# Calculated density and volume per atom of crystals of two elements

For 8 crystals of two elements, the density and volume per atom were calculated with PBE in the unnamed code and are given below.

```
crystal             density (g/cm³)  volume per atom (Å³)
KSc2 (rutile)                 1.938                 36.84
K2H (I4/mcm)                  1.284                 34.16
Na3Cl2 (R-3c)                 1.575                 29.49
ZrSi6 (Pm-3m)                 2.314                 26.63
ZnSe3 (Cmmm)                  4.972                 25.24
AuAs (zinc blende)            9.064                 24.91
Ru3Sb5 (Pm-3m)                8.684                 21.80
SbP2 (P6/mmm)                 5.236                 19.42
```

Where the density is higher, the volume per atom is usually smaller. Compare AuAs and SbP2: density 9.064 g/cm³ and 5.236 g/cm³, volume per atom 24.91 Å³ and 19.42 Å³. Despite the higher density, AuAs has the larger volume per atom.

The higher density of AuAs relative to SbP2 comes from its mean atomic mass (135.95 u against 61.24 u), which outweighs its larger volume per atom. In the table, SbP2 has the smallest volume per atom, 19.42 Å³, and KSc2 the largest, 36.84 Å³.